## Computed outward shift of the neighbours and gap between filled and empty levels of point defects in crystals that contain cadmium

For 9 point defects in crystals that contain cadmium, the outward shift of the neighbours and gap between filled and empty levels were calculated with PBE, using GPAW 26.7.0, and are given in the following table.

```
crystal      crystal structure                                                                              defect  mean outward shift of neighbours (Å)  gap between filled and empty levels (eV)
Be2Cd2TeS3                P3m1                                          S vacancy (next to 1 Be), cell of 31 atoms                                  0.91                                       0.0
Cd4Hg2Te5S                P3m1                                   Hg-on-Te antisite (site 4 of 5), cell of 36 atoms                                  0.11                                       0.0
MgCdGe2As4                 I-4                                                 Ge-on-Mg antisite, cell of 32 atoms                                 -0.06                                       0.0
AlInCdS4                     –                            In-on-S antisite (next to 3 Al), sheet, cell of 28 atoms                                  0.19                                       0.0
Al2CdTe4                   I-4                                          Al vacancy (site 1 of 2), cell of 34 atoms                                 -0.50                                       0.3
CdPbSeS                    R3m                                                  Se-on-S antisite, cell of 28 atoms                                  0.06                                       0.6
Cd2HgS3                   P3m1  S vacancy (next to 4 Cd), −1% biaxial strain in the (0001) plane, cell of 23 atoms                                 -0.28                                       0.7
Mg3Cd3Te5Se               P3m1                                          Te vacancy (site 1 of 5), cell of 35 atoms                                 -0.45                                       1.0
MgCd3S4                   Amm2                                          S vacancy (next to 4 Cd), cell of 31 atoms                                 -0.39                                       1.4
```

The gap between filled and empty levels and the outward shift of the neighbours tend to move in opposite directions across the table. The tendency does not hold for the S vacancy in Cd2HgS3 and the Al vacancy in Al2CdTe4. With a gap between filled and empty levels of 0.7 eV, the S vacancy in Cd2HgS3 exceeds the Al vacancy in Al2CdTe4 (0.3 eV), but the outward shift of the neighbours of the S vacancy in Cd2HgS3, -0.28 Å, is larger than that of the Al vacancy in Al2CdTe4, -0.50 Å. With respect to the outward shift of the neighbours, the extremes are the S vacancy in Be2Cd2TeS3 at 0.91 Å and the Al vacancy in Al2CdTe4 at -0.50 Å.